Formation energy and mean nearest-neighbour distance of crystals that contain nitrogen

The table lists the formation energy and mean nearest-neighbour distance of 16 crystals that contain nitrogen, calculated with PBEsol in SIESTA. We take the mean atomic mass from the formula. It is not a calculation result.

| crystal | structure | mean atomic mass (u) | formation energy (eV/atom) | mean nearest-neighbour distance (Å) |
|---|---|---|---|---|
| ScAl3B2N6 | Cm | 19.3 | −1.22 | 1.6835 |
| GaAlN2 | R3m | 31.2 | −1.19 | 1.9114 |
| ZrCrN2 | P-6 | 42.8 | −1.25 | 2.0010 |
| Ta2VN3 | P-6 | 75.8 | −1.47 | 2.0464 |
| SrLi4N2 | I4_1/amd | 20.5 | −0.65 | 2.0777 |
| VWN2 | P-6m2 | 65.7 | −1.13 | 2.1102 |
| ZrCrN2 | P-6m2 | 42.8 | −1.14 | 2.1105 |
| Ti3Ta2CN4 | Cm | 57.4 | −1.41 | 2.1492 |
| HfTiNb2N4 | P2/m | 58.5 | −1.82 | 2.1637 |
| TaNb2VN4 | P-6m2 | 59.2 | −1.57 | 2.1661 |
| InN | wurtzite | 64.4 | −0.15 | 2.1732 |
| CdWN2 | P6_3/mmc | 81.1 | −0.42 | 2.1976 |
| Zr3WN4 | Pm-3m | 64.2 | −1.69 | 2.2483 |
| Al2In2Sb3N | Cmm2 | 82.9 | −0.06 | 2.3231 |
| InN | rock salt | 64.4 | −0.01 | 2.3411 |
| LaN | rock salt | 76.5 | −1.62 | 2.6344 |

Crystals with a larger mean nearest-neighbour distance mostly have a higher mean atomic mass as well. One exception is HfTiNb2N4 compared with Ta2VN3. Its mean nearest-neighbour distance is larger (2.1637 Å against 2.0464 Å), while its mean atomic mass is lower (58.5 u against 75.8 u).